Below are bulk modulus and band gap for 8 crystals that contain oxygen. The values come from LDA calculations run in the unnamed plane-wave code.

| crystal | structure | bulk modulus (GPa) | band gap (eV) |
|---|---|---|---|
| BiVO4 | I4_1/a | 149 | 2.04 |
| HfO2 | P4_2/mnm | 234 | 3.88 |
| SrSnO3 | Pm-3m | 172 | 1.72 |
| CaO | P6_3/mmc | 103 | 3.22 |
| SrZrO3 | P4mm | 155 | 3.37 |
| MgZnO2 | P3m1 | 143 | 1.84 |
| SrO2 | I4/mmm | 100 | 2.53 |
| SiO2 | I-42d | 20 | 5.76 |

Across these crystals, bulk modulus does not follow band gap in any clear way.